## Current results on band gap, volume per atom and density for crystals of space group P6_3mc

The table below lists the band gap, volume per atom and density I have calculated so far for 6 crystals of space group P6_3mc, using rVV10 in the unnamed code.

```
crystal,band gap (eV),volume per atom (Å³),density (g/cm³)
BiTeI,1.03,39.22,6.54
BiTeCl,0.99,33.60,6.13
WSe2,0.96,21.50,8.80
BiTeBr,0.93,35.79,6.44
BiTeF,0.88,27.83,7.07
NbSiC2,0.00,12.65,4.76
```

The band gap ranges from 0.00 eV for NbSiC2 to 1.03 eV for BiTeI. As far as I can see, the volume per atom tends to follow the band gap: where the band gap is larger, the volume per atom is usually larger too.

I note an exception in BiTeCl compared with BiTeBr: its band gap is larger (0.99 eV versus 0.93 eV), while its volume per atom is smaller (33.60 Å³ versus 35.79 Å³). In the series BiTeF 0.88 eV, BiTeCl 0.99 eV, BiTeBr 0.93 eV, BiTeI 1.03 eV, only one element changes, moving down a group, but the band gap does not change in one direction throughout.